### Substitution energy and distance to the site's neighbours of point defects in crystals that contain silicon, a worked exercise

The substitution energy and distance to the site's neighbours of 12 point defects in crystals that contain silicon appear in the table that follows. They come from calculations with PET-MAD-S 1.6, carried out in UPET.

| crystal | crystal structure | defect | substitution energy (eV) | mean distance to neighbours (Å) |
|---|---|---|---|---|
| Ti3TaSi8 | Cm | Zr-doped, cell of 24 atoms | −0.12 | 2.740 |
| TiPtSi | Pnma | In-doped, cell of 24 atoms | 2.09 | 2.740 |
| WSi2 | I4/mmm | Nb-doped, +2% biaxial strain in the (001) plane, cell of 27 atoms | −0.55 | 2.648 |
| SiSn | Ama2 | Al-doped, cell of 32 atoms | −0.45 | 2.515 |
| SiGe | Iba2 | As-doped, cell of 32 atoms | −0.09 | 2.480 |
| Cu2SiS3 | Cc | Sn-doped, cell of 36 atoms | 0.91 | 2.439 |
| Si7Ge3 | Cm | Al-doped, cell of 30 atoms | 0.49 | 2.436 |
| SiGe3 | P3m1 | P-doped, cell of 36 atoms | 0.33 | 2.378 |
| Si8Ge3C5 | P-4 | As-doped, cell of 32 atoms | −0.49 | 2.320 |
| Si4Ge3C | Amm2 | P-doped, cell of 32 atoms | −0.60 | 2.289 |
| TiSiC2 | P6_3mc | Zr-doped, cell of 32 atoms | 0.83 | 2.125 |
| SiGeO4 | Cmmm | Sb-doped, cell of 24 atoms | 2.80 | 1.956 |

In this table there is no clear relation between the distance to the site's neighbours and the substitution energy. All defects are taken as neutral, with energies referred to atoms exchanged with the pure elements.